### A table of longitudinal speed of sound, degree of spin polarisation near the Fermi level and Poisson's ratio for elemental crystals

Using VASP 6.6.1 with r2SCAN, the longitudinal speed of sound, degree of spin polarisation near the Fermi level and Poisson's ratio were calculated for 7 elemental crystals. The table below shows what came out.

| crystal | longitudinal speed of sound (km/s) | degree of spin polarisation (%) | Poisson's ratio |
|---|---|---|---|
| Ni (hcp) | 5.95 | 81.25 | 0.32 |
| Ni (fcc) | 6.26 | 77.54 | 0.29 |
| Co (bcc) | 6.22 | 71.84 | 0.28 |
| Co (Fd-3m) | 6.05 | 70.70 | 0.30 |
| Co (hcp) | 5.94 | 69.95 | 0.34 |
| Fe (fcc) | 7.76 | 68.32 | 0.25 |
| Co (fcc) | 6.30 | 61.03 | 0.28 |

Among these crystals, the longitudinal speed of sound is highest for Fe, where it reaches 7.76 km/s. It is lowest for Co (hcp), at 5.94 km/s. Comparing any two crystals in the table, the one with the higher longitudinal speed of sound will usually have the lower Poisson's ratio. This is a general pattern rather than a rule without exceptions. Ni (fcc) does not follow this pattern. Its longitudinal speed of sound of 6.26 km/s is higher than the 6.22 km/s of Co (bcc), yet its Poisson's ratio, 0.29, is higher than that of Co (bcc) (0.28).